**Calculated volume per atom and formation energy for crystals that contain cadmium**

The following table gives the volume per atom and formation energy of 7 crystals that contain cadmium. The values are results of r2SCAN calculations carried out in VASP.

```
crystal      structure  volume per atom (Å³)  formation energy (eV/atom)
Zn2CdHg2Te5       Imm2                  32.5                       -0.40
Mg2ZnCdSe4          Cm                  25.9                       -1.13
Nb2Cd3As4        P-43m                  24.3                       -0.03
Cd3PtTeSe3      P4/mmm                  22.7                       -0.38
Cd3Se2S           Immm                  22.1                       -0.66
Ca3Hf3Cd2C2      P-4m2                  21.2                       -0.14
BaCd3O4           Cmmm                  18.0                       -1.44
```

The volume per atom ranges from 18.0 Å³ for BaCd3O4 to 32.5 Å³ for Zn2CdHg2Te5. No clear relation between the volume per atom and the formation energy appears in this table.